### Crystals of space group P4/mmm compared by volume per atom and density

Here we compare 12 crystals of space group P4/mmm. We calculate their volume per atom and density with PBE, using the unnamed plane-wave code. The formula gives the mean atomic mass directly, independent of the calculations.

| crystal | volume per atom (Å³) | mean atomic mass (u) | density (g/cm³) |
|---|---|---|---|
| AuW | 16.6 | 190.4 | 19.0 |
| NaYPb4 | 51.1 | 156.8 | 5.1 |
| Te | 32.8 | 127.6 | 6.5 |
| WSe3 | 24.3 | 105.2 | 7.2 |
| ZrMoSe4 | 25.1 | 83.8 | 5.6 |
| In3GeO2 | 29.7 | 74.8 | 4.2 |
| OsH2 | 7.7 | 64.1 | 13.8 |
| Al4Ir | 16.5 | 60.0 | 6.0 |
| Zn2N | 12.8 | 48.3 | 6.2 |
| BiO5 | 14.4 | 48.2 | 5.6 |
| CuSi | 15.0 | 45.8 | 5.1 |
| ZrTi5C6 | 10.7 | 33.6 | 5.2 |

Crystals with a larger volume per atom mostly have a higher mean atomic mass as well. The tendency fails for CuSi against OsH2: the volume per atom of CuSi is larger (15.0 Å³ versus 7.7 Å³), and still its mean atomic mass is lower (45.8 u versus 64.1 u).

We find a further counterexample in In3GeO2 and AuW. The volume per atom of In3GeO2 is larger (29.7 Å³ compared with 16.6 Å³), but the mean atomic mass of In3GeO2 is lower than that of AuW, at 74.8 u against 190.4 u. The volume per atom hardly separates AuW (16.6 Å³) from Al4Ir (16.5 Å³), but the mean atomic mass does, with 190.4 u against 60.0 u. Measured volumes are usually slightly smaller than those from PBE, so the calculated densities are slightly too low.